# Computed volume per atom, density and formation energy for a set of crystals of space group P422

For 8 crystals of space group P422, the volume per atom, density and formation energy were calculated with PBEsol. The program used was GPAW. The table below shows the results.

```
crystal,volume per atom (Å³),density (g/cm³),formation energy (eV/atom)
ZrHfSi2O8,9.64,6.5,-3.099
ZrHfGe2O8,10.23,7.3,-2.627
ZrHfSn2O8,11.11,7.9,-2.586
ZrVS8,18.08,3.7,-0.732
TaNbSe8,22.00,6.8,-0.571
ZrVTe8,28.31,6.8,-0.397
Nb8Ni2SiSn,16.44,8.5,-0.207
In8Cu2AgAu,20.35,9.2,-0.080
```

Of all crystals in the table, ZrVTe8 has the largest volume per atom and ZrHfSi2O8 the smallest. As a rule of thumb for this table, the higher the formation energy, the larger the volume per atom. Not every pair of crystals follows it. The tendency does not hold for Nb8Ni2SiSn and TaNbSe8. For Nb8Ni2SiSn, the formation energy is -0.207 eV/atom and the volume per atom is 16.44 Å³. For TaNbSe8, they are -0.571 eV/atom and 22.00 Å³. So Nb8Ni2SiSn has the higher formation energy but the smaller volume per atom.